**The density of states near the Fermi level and maximum atomic spin moment of crystals of space group P4/mmm**

What follows is a table of density of states near the Fermi level and maximum atomic spin moment for 19 crystals of space group P4/mmm, all of it calculated with LDA in FLEUR MaX-R8.1. The atomic positions and cells had been relaxed with PBEsol before I ran these calculations.

```
crystal    DOS within 0.2 eV of the Fermi level (states/eV per atom)  max. spin moment of an atom (μB)
Fe4Co3Pd                                                       0.813                             2.727
SrCrO2                                                         0.873                             2.191
VCd2Ge                                                         1.070                             1.268
Fe5Co3Pt2                                                      0.918                             2.756
Fe5Pd4Pt                                                       0.678                             2.805
FeCo6Pt                                                        1.378                             2.388
PrIn5Rh                                                        1.708                             2.043
NdBi2BrO4                                                      1.406                             2.922
Fe2Co5Ni                                                       1.299                             2.235
VAl2Ge                                                         0.774                             0.863
Sr2MnFeO6                                                      0.377                             2.542
MnAl2Fe                                                        0.847                             2.033
TaRu2Ge                                                        0.977                             0.000
CoNi                                                           1.155                             1.626
Al2FeRu                                                        0.992                             0.731
TiCo2Ni                                                        1.189                             0.559
Fe5Co4Pd                                                       0.855                             2.728
Nb2MnFe                                                        0.837                             0.788
NiAg                                                           1.267                             0.187
```

Of all the crystals in the table, PrIn5Rh has the highest density of states near the Fermi level, 1.708 states/eV per atom. The lowest density of states near the Fermi level, 0.377 states/eV per atom, belongs to Sr2MnFeO6. In this table I find no clear connection between the density of states near the Fermi level and the maximum atomic spin moment. I find MnAl2Fe and Nb2MnFe close in density of states near the Fermi level (0.847 states/eV per atom and 0.837 states/eV per atom) but well apart in maximum atomic spin moment (2.033 μB and 0.788 μB).